The minimum direct gap, electron affinity and mean nearest-neighbour distance of films with (10-10) faces

Calculations with PBE in Quantum ESPRESSO provided the minimum direct gap, electron affinity and mean nearest-neighbour distance of 10 films with (10-10) faces, which are listed in the table below.

| crystal | crystal structure | film | minimum direct gap (eV) | electron affinity (eV) | mean nearest-neighbour distance (Å) |
|---|---|---|---|---|---|
| Ca2PbF6(10-10) | P-3m1 | 13.9 Å | 4.913 | 1.9 | 2.327 |
| AlN(10-10) | wurtzite | 10.8 Å | 2.697 | 3.0 | 1.850 |
| GaP(10-10) | wurtzite | 10.1 Å | 1.526 | 3.8 | 2.341 |
| CdZnS2(10-10) | P6_3mc | 3.5 Å | 1.997 | 3.8 | 2.321 |
| CdTe(10-10) | wurtzite | 8.1 Å | 1.359 | 4.0 | 2.798 |
| Pb6SeS5(10-10) | P-3m1 | 11.1 Å | 0.869 | 4.0 | 2.788 |
| Pb3Te2S(10-10) | P-3m1 | 11.7 Å | 0.495 | 4.1 | 3.000 |
| InP(10-10) | wurtzite | 14.6 Å | 0.847 | 4.3 | 2.550 |
| AlInSe3(10-10) | R32 | 3.9 Å | 1.320 | 4.5 | 2.513 |
| HgS(10-10) | P6_3mc | 3.7 Å | 0.578 | 4.9 | 2.492 |

A crystal with a larger mean nearest-neighbour distance usually has a smaller minimum direct gap, with some exceptions. The comparison of CdTe(10-10) with HgS(10-10) departs from the trend: the mean nearest-neighbour distance is 2.798 Å for CdTe(10-10) and 2.492 Å for HgS(10-10), but the minimum direct gap is 1.359 eV and 0.578 eV, so CdTe(10-10) has the larger value.